**A table of crystals of space group Amm2 with longitudinal speed of sound, density, Young's modulus and transverse speed of sound**

We ran PET-OMat-S in UPET 0.3.1 on 13 crystals of space group Amm2. What came out is the longitudinal speed of sound, density, Young's modulus and transverse speed of sound you see in the table.

| crystal | longitudinal speed of sound (km/s) | density (g/cm³) | Young's modulus (GPa) | transverse speed of sound (km/s) |
|---|---|---|---|---|
| Ni2CuAu3Sn2 | 3.26 | 12.2 | 71.02 | 1.456 |
| ThLa2Cd3Ir3 | 3.46 | 11.3 | 81.80 | 1.633 |
| TaNb4C5 | 6.62 | 8.7 | 230.43 | 3.130 |
| ZrNbCu2 | 4.32 | 7.9 | 46.24 | 1.424 |
| Hg4TeSeS2 | 2.85 | 7.3 | 36.08 | 1.346 |
| Ti3AlCoNiRh2 | 5.35 | 7.3 | 97.27 | 2.176 |
| Ga3InSb2As2 | 4.02 | 5.2 | 70.21 | 2.311 |
| Cd3CoSe3S | 3.70 | 5.2 | 46.41 | 1.828 |
| TiNbSi4 | 7.41 | 4.8 | 219.99 | 4.310 |
| Mg5Ag3 | 4.04 | 4.7 | 52.24 | 2.045 |
| Sr2VSbO6 | 4.99 | 4.6 | 83.91 | 2.660 |
| TiAl4Ni | 7.09 | 4.0 | 170.65 | 4.120 |
| TiPN3 | 9.43 | 3.1 | 193.84 | 4.882 |

Which crystal has the highest density? That's Ni2CuAu3Sn2, at 12.2 g/cm³. The lowest belongs to TiPN3, at 3.1 g/cm³. Put the transverse speed of sound next to the density. Mostly, when one goes up, the other goes down. But look at TaNb4C5 and Cd3CoSe3S. TaNb4C5 has the higher transverse speed of sound, 3.130 km/s against 1.828 km/s. Yet its density is higher: 8.7 g/cm³ against 5.2 g/cm³. Now group them. Crystals that contain titanium: 4 of them, mean density 4.8 g/cm³. All the others: mean density 7.5 g/cm³.